We ran PET-OMAD-S calculations in UPET on 15 crystals of space group R3m and collected their maximum zone-centre phonon frequency without LO shift and shear modulus in the table below.

| crystal | max. phonon at Γ, no LO shift (cm⁻¹) | shear modulus (GPa) |
|---|---|---|
| Zr3VC2N2 | 648 | 149.2 |
| Mg2Zn3SeS4 | 384 | 23.9 |
| Mg2Sn2As3 | 207 | 18.0 |
| SnPb4Te4Se | 137 | 20.3 |
| HgSiSb2 | 328 | 8.2 |
| Al5SbAsP3 | 445 | 34.8 |
| HfTi3CN3 | 671 | 165.6 |
| AlGaB2N4 | 1151 | 134.6 |
| Al2CuAg | 315 | 20.6 |
| Si4Ge5Sn | 392 | 36.3 |
| ZnHg7Te5Se3 | 181 | 12.9 |
| HgSnTeSe | 127 | 12.7 |
| ZrSi4GeN8 | 905 | 177.2 |
| ZrHfC | 601 | 39.2 |
| SiGe2Pb | 353 | 19.6 |

The shear modulus ranges from 8.2 GPa for HgSiSb2 up to 177.2 GPa for ZrSi4GeN8. The maximum zone-centre phonon frequency without LO shift and the shear modulus mostly rise together here, with a few crystals out of step. For HgSiSb2 and SnPb4Te4Se the rule breaks down. The maximum zone-centre phonon frequency without LO shift is 328 cm⁻¹ for HgSiSb2 and 137 cm⁻¹ for SnPb4Te4Se, while the shear modulus is 8.2 GPa for HgSiSb2 and 20.3 GPa for SnPb4Te4Se, so the shear modulus of HgSiSb2 is lower. Another case is AlGaB2N4 against HfTi3CN3. With 1151 cm⁻¹, AlGaB2N4 has a higher maximum zone-centre phonon frequency without LO shift than HfTi3CN3 with 671 cm⁻¹, and still the shear modulus of AlGaB2N4, 134.6 GPa, is lower than that of HfTi3CN3, 165.6 GPa. The mean shear modulus is 156.6 GPa among the 4 crystals that contain nitrogen and 22.4 GPa among the rest.